# Maximum atomic spin moment and band gap on the k-point mesh of crystals of space group Fmm2

Below are 9 crystals of space group Fmm2. The columns give their maximum atomic spin moment and band gap on the k-point mesh. These values come from r2SCAN calculations in VASP. The structures used here come from a relaxation with PBE+U. A gap below 0.1 eV counts as zero.

<table>
<tr><th>crystal</th><th>max. spin moment of an atom (μB)</th><th>gap on the k-point mesh (eV)</th></tr>
<tr><td>Ca4Fe6ReO16</td><td>3.98</td><td>0.6</td></tr>
<tr><td>Sr4Fe6TeO16</td><td>3.95</td><td>1.5</td></tr>
<tr><td>Ca4Mn6O13</td><td>3.49</td><td>0.7</td></tr>
<tr><td>Zr3MnO8</td><td>2.93</td><td>1.8</td></tr>
<tr><td>Mg4Co6O13</td><td>2.87</td><td>0.3</td></tr>
<tr><td>Sr4Co6SeO16</td><td>2.73</td><td>0.0</td></tr>
<tr><td>Ca4Ni6MoO16</td><td>1.84</td><td>1.0</td></tr>
<tr><td>Ba4V3O10</td><td>1.05</td><td>0.0</td></tr>
<tr><td>K3VO3F2</td><td>0.00</td><td>3.8</td></tr>
</table>

In this table, the maximum atomic spin moment and the band gap on the k-point mesh show no clear relation.